Here are the maximum atomic spin moment and formation energy for 17 crystals that contain iron. All values were calculated with PBE+U, using VASP. One limitation is that calculations of this kind can't tell whether all these crystals can be made. Some of them have only been described on paper.

```
crystal	max. spin moment of an atom (μB)	formation energy (eV/atom)
ZnFeF5 (P-1)	4.43	-2.607
BaYFe4O7 (P1)	4.18	-2.264
Ca2FeReO6 (P2_1/c)	3.71	-2.567
Sr3FeSi5O14 (P1)	3.75	-3.196
ZnGaFeO4 (Imma)	4.30	-1.952
Y2CrFeO6 (P2_1/c)	4.27	-3.051
Fe2MoO4 (Imma)	4.15	-1.714
Gd2Y2Fe3C6 (R-3m)	7.05	0.489
V4CrFe3O16 (C2)	4.31	-2.135
Eu2FeF6 (Cmce)	6.74	-3.596
Zn3Cr4Fe5O16 (C222)	4.30	-1.988
CsFeW2O8 (P-3c1)	4.38	-2.098
Cs3FeF6 (Fm-3m)	4.42	-2.928
Na2FeSnO4 (Pmn2_1)	3.71	-1.832
Ba3FeRhO6 (R-3c)	4.21	-2.381
Na3FeP2O8 (C2/c)	4.36	-2.498
RbCrFeF6 (Imma)	3.78	-2.954
```

Of all the crystals here, Gd2Y2Fe3C6 has the highest formation energy (0.489 eV/atom), while Eu2FeF6 has the lowest (-3.596 eV/atom). Knowing the formation energy of one of these crystals doesn't tell you much about its maximum atomic spin moment.